**Density and mean nearest-neighbour distance of crystals of space group P6_3/mmc that contain silicon**

In this example, 7 crystals of space group P6_3/mmc that contain silicon are compared. Their density and mean nearest-neighbour distance were calculated with PBE, using CP2K. PBE usually gives volumes slightly larger than measured, and therefore densities that are slightly too low.

```
crystal  density (g/cm³)  mean nearest-neighbour distance (Å)
CoSi                4.85                               2.2454
AgSiB               5.61                               2.2909
InSi2N              5.04                               2.3513
MgCu2Si             5.14                               2.4099
NiPtSi             12.09                               2.4410
Pt2Si3              9.68                               2.4773
LaSiGe              5.65                               2.7781
```

When the crystals are compared in pairs, the one with the larger mean nearest-neighbour distance usually also has the higher density. Not all crystals follow the trend, as LaSiGe and NiPtSi show. The mean nearest-neighbour distance is larger for LaSiGe (2.7781 Å versus 2.4410 Å), but the density of LaSiGe, 5.65 g/cm³, is lower than that of NiPtSi, 12.09 g/cm³.